Here I collect 10 crystals of space group P3m1 together with their elastic constant C11, basal-plane lattice thermal conductivity at 300 K and Debye temperature. All values come from my own PBEsol calculations in VASP 6.6.1.

```
crystal,C11 (GPa),basal-plane lattice thermal conductivity at 300 K (W/(m K)),elastic Debye temperature (K)
GaBPN,353.49,159.7,752.1
AlBP2,200.55,58.8,685.8
AlGa2N3,375.79,145.3,682.9
Al2BP3,166.55,29.0,598.4
Ga2InN3,286.57,81.2,500.1
GaAlP2,156.27,52.8,465.9
AlGa2P3,161.81,54.6,457.3
Al3As2P,140.16,52.6,419.7
Ga2InP3,139.57,40.3,372.4
Zn2TeS,97.09,10.1,266.0
```

The elastic constant C11 ranges from 97.09 GPa for Zn2TeS up to 375.79 GPa for AlGa2N3. Where the Debye temperature is higher, the elastic constant C11 is mostly higher as well. Not every pair fits. For GaBPN and AlGa2N3 the Debye temperature is 752.1 K and 682.9 K, the elastic constant C11 353.49 GPa and 375.79 GPa, so GaBPN has the lower elastic constant C11 in spite of its higher Debye temperature.